This table lists the shear modulus and static permittivity of 11 crystals that contain bromine. All values were calculated with PBEsol in the unnamed plane-wave code.

| crystal | shear modulus (GPa) | static relative permittivity |
|---|---|---|
| Cs3Rb3I2BrCl3 (Cmm2) | 7.8 | 9.26 |
| Cs3Rb3IBr2Cl3 (Cmm2) | 8.6 | 8.86 |
| KLi3Tl2I3Br3 (Cm) | 8.8 | 17.07 |
| Rb4Br3Cl (Im-3m) | 10.1 | 8.94 |
| Cs4BrCl3 (Im-3m) | 10.4 | 8.84 |
| MgSn2Br6 (P-31m) | 10.8 | 19.25 |
| Na3BrCl2 (P-6m2) | 10.8 | 6.63 |
| Li4AgBr2Cl3 (Immm) | 16.6 | 20.77 |
| Bi2IBrO2 (Pmn2_1) | 17.0 | 27.97 |
| Ca4BrClF6 (Pm) | 20.6 | 7.43 |
| Li6BrClO2 (P4/mmm) | 39.9 | 13.56 |

In this table, knowing the static permittivity of a crystal tells you little about its shear modulus. The two are not clearly linked. For Li6BrClO2 the shear modulus is 39.9 GPa. No crystal in the table goes above that. For Cs3Rb3I2BrCl3 it is 7.8 GPa, and none goes below. Split the table in two. The 3 crystals that contain lithium have a mean shear modulus of 21.8 GPa. The others have a mean of 12.0 GPa.